The table lists density of states near the Fermi level and defect formation energy for 18 point defects in crystals that contain titanium, calculated with PBEsol in VASP.

```json
[
  {"crystal": "Ti5C2N3", "crystal structure": "C2/m", "defect": "Ti vacancy (site 1 of 3), cell of 29 atoms", "DOS within 0.4 eV of the Fermi level (states/eV per atom)": 0.250, "defect formation energy (eV)": 5.4},
  {"crystal": "ZrTiN2", "crystal structure": "C2/m", "defect": "Ti vacancy (site 1 of 2), cell of 23 atoms", "DOS within 0.4 eV of the Fermi level (states/eV per atom)": 0.336, "defect formation energy (eV)": 3.0},
  {"crystal": "Ti3TlC", "crystal structure": "Pm-3m", "defect": "C vacancy, cell of 34 atoms", "DOS within 0.4 eV of the Fermi level (states/eV per atom)": 0.907, "defect formation energy (eV)": 2.7},
  {"crystal": "TiTaAl6", "crystal structure": "P4/mmm", "defect": "Ti vacancy, cell of 31 atoms", "DOS within 0.4 eV of the Fermi level (states/eV per atom)": 0.312, "defect formation energy (eV)": 2.7},
  {"crystal": "Ti3MoSi8", "crystal structure": "C222", "defect": "Si vacancy (next to 5 Si and 5 Ti), cell of 35 atoms", "DOS within 0.4 eV of the Fermi level (states/eV per atom)": 0.393, "defect formation energy (eV)": 2.6},
  {"crystal": "Ti2GaAs3", "crystal structure": "P-6m2", "defect": "Ti vacancy, cell of 23 atoms", "DOS within 0.4 eV of the Fermi level (states/eV per atom)": 0.521, "defect formation energy (eV)": 2.5},
  {"crystal": "Ti6CN5", "crystal structure": "P2/m", "defect": "C-on-N antisite (site 3 of 3), cell of 24 atoms", "DOS within 0.4 eV of the Fermi level (states/eV per atom)": 0.359, "defect formation energy (eV)": 2.0},
  {"crystal": "Ti2TaAl5", "crystal structure": "P4/mmm", "defect": "Ta vacancy, cell of 31 atoms", "DOS within 0.4 eV of the Fermi level (states/eV per atom)": 0.597, "defect formation energy (eV)": 1.7},
  {"crystal": "Ti2InC", "crystal structure": "P6_3/mmc", "defect": "Ti-on-In antisite, cell of 32 atoms", "DOS within 0.4 eV of the Fermi level (states/eV per atom)": 0.537, "defect formation energy (eV)": 1.4},
  {"crystal": "TiSi", "crystal structure": "Cmmm", "defect": "Si vacancy, cell of 31 atoms", "DOS within 0.4 eV of the Fermi level (states/eV per atom)": 0.672, "defect formation energy (eV)": 1.0},
  {"crystal": "TiAlCu6", "crystal structure": "Pmm2", "defect": "Cu-on-Al antisite, cell of 32 atoms", "DOS within 0.4 eV of the Fermi level (states/eV per atom)": 0.481, "defect formation energy (eV)": 1.0},
  {"crystal": "TiNb2MoN4", "crystal structure": "P2/m", "defect": "Nb-on-Ti antisite, cell of 32 atoms", "DOS within 0.4 eV of the Fermi level (states/eV per atom)": 0.335, "defect formation energy (eV)": 0.9},
  {"crystal": "HfTiW2O8", "crystal structure": "Cmm2", "defect": "H interstitial, cell of 25 atoms", "DOS within 0.4 eV of the Fermi level (states/eV per atom)": 0.397, "defect formation energy (eV)": 0.8},
  {"crystal": "Zr2TiPtSi4", "crystal structure": "Pm", "defect": "Zr-on-Ti antisite, cell of 32 atoms", "DOS within 0.4 eV of the Fermi level (states/eV per atom)": 0.502, "defect formation energy (eV)": 0.1},
  {"crystal": "Ti2AuPt", "crystal structure": "P4/mmm", "defect": "H interstitial, cell of 33 atoms", "DOS within 0.4 eV of the Fermi level (states/eV per atom)": 1.062, "defect formation energy (eV)": -0.2},
  {"crystal": "TiPdSi2", "crystal structure": "Pmn2_1", "defect": "Ti-on-Si antisite (next to 4 Pd, 4 Si and 3 Ti), cell of 32 atoms", "DOS within 0.4 eV of the Fermi level (states/eV per atom)": 0.500, "defect formation energy (eV)": -0.2},
  {"crystal": "ZrTiSi2", "crystal structure": "Pmc2_1", "defect": "Zr-on-Ti antisite, cell of 32 atoms", "DOS within 0.4 eV of the Fermi level (states/eV per atom)": 0.358, "defect formation energy (eV)": -0.4},
  {"crystal": "TiTa2C3", "crystal structure": "Immm", "defect": "Ti-on-Ta antisite, cell of 30 atoms", "DOS within 0.4 eV of the Fermi level (states/eV per atom)": 0.299, "defect formation energy (eV)": -0.6}
]
```

Here the defect formation energy and the density of states near the Fermi level are not clearly related. The highest defect formation energy belongs to the Ti vacancy in Ti5C2N3 (5.4 eV), the lowest to the Ti-on-Ta antisite in TiTa2C3 (-0.6 eV). Mean defect formation energy: 2.8 eV for the 4 crystals that contain nitrogen, 1.1 eV for the others. The energies given are for neutral defects and for exchange of atoms with the pure elements.